Crystals of space group R-3: density, degree of spin polarisation near the Fermi level and volume per atom

The table below gives the density, degree of spin polarisation near the Fermi level and volume per atom of 8 crystals of space group R-3. All values were obtained from PBEsol calculations carried out in VASP 6.6.1.

| crystal | density (g/cm³) | degree of spin polarisation (%) | volume per atom (Å³) |
|---|---|---|---|
| Ba2SrRuSe6 | 5.586 | 12.8 | 27.9 |
| CaLu2CrO6 | 7.223 | 100.0 | 12.4 |
| SrSc2FeO6 | 4.437 | 100.0 | 12.3 |
| LaMnO3 | 6.930 | 82.2 | 11.6 |
| CuSnO3 | 6.788 | 99.6 | 11.3 |
| Co6Ir | 11.826 | 30.1 | 10.9 |
| AlIn2RuO6 | 7.059 | 95.0 | 10.7 |
| Sc2AlRuO6 | 4.978 | 94.3 | 10.5 |

We find no evident correlation between the degree of spin polarisation near the Fermi level and the density across these crystals.